Crystals with the half-Heusler structure: Fermi velocity, maximum zone-centre phonon frequency without LO shift and lattice parameter a

The table lists Fermi velocity, maximum zone-centre phonon frequency without LO shift and lattice parameter a for 15 crystals with the half-Heusler structure. All values were calculated with PBE in CP2K 2026.2.

```
crystal	mean Fermi velocity (×10⁵ m/s)	max. phonon at Γ, no LO shift (cm⁻¹)	a (Å)
AlGaCu	11.485	248.5	5.80
AlGaAu	11.076	222.7	6.10
GaAuSi	10.300	193.5	6.10
GaAgSi	9.377	212.1	6.12
GaCuSi	9.136	251.2	5.82
AlGaCo	5.450	280.8	5.67
AlCuIr	4.781	269.9	5.70
ScInGe	4.144	175.7	6.73
ScTlGe	4.143	153.3	6.81
MnGaPt	3.997	190.7	6.01
NbNiSi	3.074	297.6	5.68
YInPd	2.605	148.4	6.70
PtMoSi	2.355	250.6	5.93
NbPtSi	2.197	237.5	6.02
AgAuO	1.408	85.0	5.82
```

Lattice parameter a and maximum zone-centre phonon frequency without LO shift tend to move in opposite directions. Where the lattice parameter a is larger, the maximum zone-centre phonon frequency without LO shift is usually lower. Compare GaAgSi with AgAuO. GaAgSi has the larger lattice parameter a: 6.12 Å against 5.82 Å. Its maximum zone-centre phonon frequency without LO shift is higher, though: 212.1 cm⁻¹ against 85.0 cm⁻¹.